## Crystals that contain aluminium: minimum optical phonon frequency, longitudinal speed of sound and shear modulus from calculations

What you see in the table are the minimum optical phonon frequency, longitudinal speed of sound and shear modulus of 20 crystals that contain aluminium, calculated with PBEsol using the unnamed plane-wave code.

```
crystal	min. optical phonon at Γ (cm⁻¹)	longitudinal speed of sound (km/s)	shear modulus (GPa)
AlGa2AsP2 (Imm2)	93	6.0	47
AlGa2Co2 (P-3m1)	150	6.0	77
Al2AsP (Pm)	69	6.7	43
Al4Ni3Ag (Cmmm)	91	6.0	59
AlGa2InSb4 (P3m1)	30	3.9	25
NbAlO4 (P2_1)	133	8.4	110
TaAl2W5 (P-4m2)	121	5.4	143
AlIr7 (Fm-3m)	93	5.5	208
ScAl2GaO6 (R3)	194	8.8	107
AlAgHg2Te4 (I-42m)	25	3.1	16
Ba2AlRuO6 (Fm-3m)	137	6.7	100
AlGaIn2S6 (P-6m2)	-119	5.4	30
Al5As4P (Imm2)	75	6.1	41
NbAlCoCu (P4mm)	152	6.2	86
Al3GaInAs5 (R3m)	39	5.1	37
AlRh2Mo (P4/mmm)	145	6.7	143
Al3NiPtRu (P4mm)	96	5.9	90
TiTaAlRh (P4mm)	117	5.4	86
TiNbAlC (P-6m2)	90	7.8	119
Al6PN5 (P31m)	196	9.8	96
```

In general, a higher minimum optical phonon frequency comes with a higher shear modulus in this table, with some exceptions. NbAlCoCu and AlIr7 go against the trend. NbAlCoCu has the higher minimum optical phonon frequency of the two (152 cm⁻¹ versus 93 cm⁻¹), but its shear modulus of 86 GPa is lower than the 208 GPa we get for AlIr7. The 3 crystals that contain indium have a mean minimum optical phonon frequency of −17 cm⁻¹. For the rest, the mean is 116 cm⁻¹.

A quick reading rule for phonon tables like this one is that negative means imaginary. An imaginary frequency, in turn, means the structure is not stable in the form we gave it.